**Outward shift of the neighbours and gap between filled and empty levels of point defects in crystals that contain gallium**

The table below lists the outward shift of the neighbours and gap between filled and empty levels of 6 point defects in crystals that contain gallium, as calculated with r2SCAN+D3(BJ) in the unnamed code.

| crystal | crystal structure | defect | mean outward shift of neighbours (Å) | gap between filled and empty levels (eV) |
|---|---|---|---|---|
| CaGa2O4 | spinel | Ca vacancy, cell of 27 atoms | 0.04 | 0.4 |
| AlGaIn2O6 | P-6m2 | Ga-on-In antisite, cell of 30 atoms | -0.13 | 2.5 |
| GaBiO3 | R3c | Bi-on-Ga antisite, cell of 30 atoms | 0.26 | 2.6 |
| Ga4PN3 | P-43m | P vacancy, cell of 63 atoms | -0.20 | 0.0 |
| Ga2TeSe | P6_3mc | Ga vacancy (next to 1 Ga and 3 Se), cell of 71 atoms | -0.40 | 0.0 |
| Y6ScGaN8 | C2/m | Sc-on-Y antisite (site 1 of 3), cell of 32 atoms | -0.08 | 0.8 |

If the crystals that contain oxygen are taken separately, their 3 values of gap between filled and empty levels average 1.8 eV, whereas the others average 0.3 eV. For most pairs of crystals in the table, the one whose gap between filled and empty levels is larger also has the larger outward shift of the neighbours. The comparison between the Ga-on-In antisite in AlGaIn2O6 and the Ca vacancy in CaGa2O4 departs from this pattern, since the Ga-on-In antisite in AlGaIn2O6 has the larger gap between filled and empty levels, 2.5 eV against 0.4 eV, while its outward shift of the neighbours is smaller, -0.13 Å against 0.04 Å.